Calculated formation energy and band gap of crystals of space group R3m that contain lead

The values in the table come from PBEsol calculations in the unnamed plane-wave code and give the formation energy and band gap of 12 crystals of space group R3m that contain lead.

```
crystal,formation energy (eV/atom),band gap (eV)
Zn4PbSe5,-0.56,0.6
Zn4PbS5,-0.69,0.6
Zn4PbTe5,-0.32,0.6
Pb4Te3Se,-0.40,0.3
Cu4PbP10,-0.14,0.3
Ge5Sn2Pb3,0.19,0.0
InAu2Sn2Pb,-0.15,0.0
CdPbTeSe,-0.40,0.0
GePb2C,1.02,0.0
Be2Pb2As3P,0.10,0.0
Ge9Pb,0.09,0.0
Be2Pb2AsP3,0.10,0.0
```

The formation energy is highest for GePb2C, at 1.02 eV/atom, and lowest for Zn4PbS5, at -0.69 eV/atom. The table shows a general tendency for the band gap to decrease as the formation energy increases, although not in every case.

An exception is Cu4PbP10: its formation energy of -0.14 eV/atom is higher than that of CdPbTeSe (-0.40 eV/atom), while its band gap of 0.3 eV is larger than that of CdPbTeSe (0.0 eV). The mean formation energy is 0.43 eV/atom among the 3 crystals that contain germanium and -0.27 eV/atom among the others. Along the series Zn4PbS5 -0.69 eV/atom, Zn4PbSe5 -0.56 eV/atom, Zn4PbTe5 -0.32 eV/atom, in which a single element descends its group, each step raises the formation energy.

Calculations of this kind do not show whether all of these crystals can be made, and some of them exist only on paper.